Here are 9 crystals that contain silicon with their effective hole mass and density. Every value comes from an r2SCAN calculation run in VASP.

```
crystal       structure  hole mass (mₑ)  density (g/cm³)
SiS2             P6_222            0.96             1.94
SiO2              I-42d            3.23             2.21
Zn2SiSnP4           I-4            0.26             4.03
HfSi5N8              Pm            1.19             4.49
Be2SiSnSbAs3         P1            0.18             4.83
Sr2SiO4          I4/mmm            1.12             5.26
ZrHfSi2O8          Amm2            1.49             5.64
Cd4Si3GeN8           P1            1.06             6.11
Th2SiGeO8         I-4m2            1.44             6.87
```

No crystal in the table exceeds the density of Th2SiGeO8, at 6.87 g/cm³, and none falls below that of SiS2, at 1.94 g/cm³. There is no clear trend linking density and effective hole mass among these crystals.

Whether all of these crystals can be made remains an open question that calculations of this kind do not answer, and some exist only on paper.